# Computed values of substitution energy and distance to the site's neighbours for point defects in crystals that contain sulfur

Using rev-vdW-DF2 in VASP, the substitution energy and distance to the site's neighbours were calculated for 10 point defects in crystals that contain sulfur, and these values make up the table below.

```
crystal     crystal structure                                                              defect  substitution energy (eV)  mean distance to neighbours (Å)
SbSI                     Pnma                                          Si-doped, cell of 24 atoms                      0.76                             2.24
WMoS4                   P-6m2                                           V-doped, cell of 24 atoms                      0.02                             2.35
ZrMoS4                  P-6m2                                           W-doped, cell of 24 atoms                      0.19                             2.45
TiMoTe2S2               P-6m2                                           P-doped, cell of 24 atoms                      1.12                             2.47
VS2                  P6_3/mmc                                          Sc-doped, cell of 24 atoms                     -0.11                             2.49
TaReMo2S8                Pmm2                                          Br-doped, cell of 24 atoms                      0.19                             2.62
TiS2                CdI2 type  Bi-doped, +1% biaxial strain in the (0001) plane, cell of 27 atoms                      4.70                             2.66
ZrHf2Se3S3               P3m1                                          Cl-doped, cell of 36 atoms                      0.01                             2.68
SnS2                CdI2 type                                          As-doped, cell of 27 atoms                      1.94                             2.70
SnPbSeS                  P3m1                                          Cl-doped, cell of 36 atoms                     -0.45                             3.01
```

The two ends of the range of distance to the site's neighbours are Cl-doped SnPbSeS, with the largest distance to the site's neighbours of 3.01 Å, and Si-doped SbSI, with the smallest distance to the site's neighbours of 2.24 Å. Comparing the substitution energy with the distance to the site's neighbours, no clear relation between the two can be seen for these crystals. Here the defects are neutral, with energies calculated for the exchange of atoms with the pure elements.